Summary of mean nearest-neighbour distance, band gap and ionisation energy for single layers

This memo collects calculated mean nearest-neighbour distance, band gap and ionisation energy for 11 single layers. The calculations were run with revPBE+D3(BJ) in CP2K 2026.2.

| crystal | mean nearest-neighbour distance (Å) | band gap (eV) | ionisation energy (eV) |
|---|---|---|---|
| BiIO | 2.7033 | 1.639 | 6.5 |
| Bi2Se3 | 2.8975 | 1.046 | 5.8 |
| CdBr2 | 2.8031 | 3.416 | 7.1 |
| BN | 1.4473 | 4.687 | 5.7 |
| BSb | 2.1479 | 0.363 | 4.5 |
| CdI2 | 3.0060 | 2.485 | 6.2 |
| BP | 1.8435 | 0.922 | 5.1 |
| Bi4Te3Se3 | 2.9540 | 1.034 | 5.6 |
| InSe | 2.6800 | 1.838 | 5.4 |
| BAs | 1.9478 | 0.781 | 4.9 |
| Bi2Te3 | 3.0891 | 1.125 | 5.3 |

In most cases, a larger band gap goes together with a higher ionisation energy. Comparing BN with BiIO shows an exception. The band gap of BN is larger (4.687 eV against 1.639 eV), while its ionisation energy is lower (5.7 eV against 6.5 eV). A further exception appears for InSe and Bi2Se3. Although the band gap of InSe (1.838 eV) is larger than that of Bi2Se3 (1.046 eV), the ionisation energy of InSe, 5.4 eV, is lower than the 5.8 eV found for Bi2Se3. At the upper end of the band gap values is BN, with 4.687 eV. At the lower end is BSb, with 0.363 eV.